Overview of band gaps in crystals that contain oxygen

The band gaps shown here for 11 crystals that contain oxygen come from rev-vdW-DF2+U calculations run in VASP 6.6.1. Structures used here come from an earlier relaxation with PBEsol. Unlike the other columns, the mean atomic mass comes directly from the formula.

\begin{tabular}{lrr}
\hline
crystal & band gap (eV) & mean atomic mass (u) \\
\hline
Hf3TiO8 (I-42m) & 3.73 & 59.28 \\
HfO2 (P4\_2/nmc) & 4.51 & 70.16 \\
Cr2O3 (R-3c) & 2.55 & 30.40 \\
Hf2TiP2O (I4/mmm) & 0.00 & 80.47 \\
SrAl2SnO6 (R32) & 0.76 & 35.63 \\
Hf2TiN2O (I4/mmm) & 0.00 & 74.81 \\
SrHfAl2O6 (R32) & 3.73 & 41.61 \\
MgZnO2 (Cm) & 2.38 & 30.42 \\
HfTiO4 (I4\_1/a) & 3.53 & 48.39 \\
V2O3 (R-3c) & 0.00 & 29.98 \\
Fe2O3 (R-3c) & 0.88 & 31.94 \\
\hline
\end{tabular}

For this set of crystals, band gap and mean atomic mass vary without any clear connection.